Calculated distance to the site's neighbours, change in volume per atom and maximum atomic spin moment of chromium-doped crystals

Calculations with r2SCAN+rVV10 in the unnamed plane-wave code were carried out for 11 chromium-doped crystals, and the resulting distance to the site's neighbours, change in volume per atom and maximum atomic spin moment are collected below.

| crystal | crystal structure | defect | mean distance to neighbours (Å) | change in volume (%) | max. spin moment of an atom (μB) |
|---|---|---|---|---|---|
| SiO2 | P4_2/mnm | Cr-doped, cell of 48 atoms | 1.865 | 1.261 | 1.77 |
| CdS | zinc blende | Cr-doped, cell of 32 atoms | 2.396 | -1.091 | 3.49 |
| MoN | WC type | Cr-doped, cell of 36 atoms | 2.193 | -0.465 | 2.66 |
| MnGa2Se4 | I-4 | Cr-doped, cell of 35 atoms | 2.506 | 0.265 | 4.42 |
| ZnS | zinc blende | Cr-doped, cell of 32 atoms | 2.375 | 0.522 | 3.46 |
| BiFeO3 | R3c | Cr-doped, cell of 40 atoms | 2.085 | -2.399 | 3.87 |
| NiMoO4 | P2/c | Cr-doped, cell of 24 atoms | 1.974 | -0.282 | 2.47 |
| CaF2 | fluorite | Cr-doped, cell of 24 atoms | 2.289 | -1.254 | 3.44 |
| GaCuSe2 | I-42d | Cr-doped, cell of 32 atoms | 2.515 | 1.417 | 3.95 |
| Ni | fcc | Cr-doped, cell of 27 atoms | 2.461 | 0.906 | 2.54 |
| InSe | R3m | Cr-doped, cell of 28 atoms | 2.848 | -3.687 | 4.12 |

At the ends of the range of the maximum atomic spin moment stand Cr-doped MnGa2Se4 (4.42 μB) and Cr-doped SiO2 (1.77 μB). A general tendency is seen: as the distance to the site's neighbours becomes larger, the maximum atomic spin moment mostly becomes larger too. An exception is seen for Cr-doped Ni and Cr-doped BiFeO3: Cr-doped Ni has the larger distance to the site's neighbours of the two (2.461 Å against 2.085 Å), yet its maximum atomic spin moment is smaller (2.54 μB against 3.87 μB). The 3 crystals that contain selenium have a mean maximum atomic spin moment of 4.16 μB, the others one of 2.96 μB.